Calculations with PBE in Quantum ESPRESSO supply the minimum direct gap and volume per atom of 13 crystals of space group R3, and the table collects the results.

```
crystal         minimum direct gap (eV)  volume per atom (Å³)
NaTi2BiO6                          2.87                  12.1
GaIn2BiSe6                         0.95                  26.9
AlB6Sb7                            1.74                  19.8
Ba3Mg2CdB3O9F3                     3.66                  14.5
LiNbWO6                            2.92                  12.1
CsKPbH6O6                          2.11                  12.7
Ge3Sn3N8                           0.50                  13.5
Mg2HfGeO6                          3.86                  10.9
Ca2TiGeO6                          3.19                  12.2
MgZr2ZnO6                          4.24                  11.9
Lu2AlGaO6                          3.83                  11.3
LiNbMoO6                           2.63                  12.2
ScAl2InO6                          3.49                  10.3
```

On the whole, the minimum direct gap and the volume per atom move in opposite directions: where the minimum direct gap is larger, the volume per atom is mostly smaller, with some exceptions. Compare Ba3Mg2CdB3O9F3 with NaTi2BiO6: Ba3Mg2CdB3O9F3 has the larger minimum direct gap, 3.66 eV against 2.87 eV, while its volume per atom of 14.5 Å³ is larger than the 12.1 Å³ of NaTi2BiO6. A further exception is MgZr2ZnO6: its minimum direct gap of 4.24 eV is larger than the 3.49 eV of ScAl2InO6, yet its volume per atom, 11.9 Å³, is larger than that of ScAl2InO6, 10.3 Å³. MgZr2ZnO6 stands out with a minimum direct gap of 4.24 eV, the largest in the table, while the minimum direct gap of Ge3Sn3N8, at 0.50 eV, is the smallest. Averaged over the 10 crystals that contain oxygen, the minimum direct gap comes to 3.28 eV. The remaining crystals give a mean of 1.06 eV.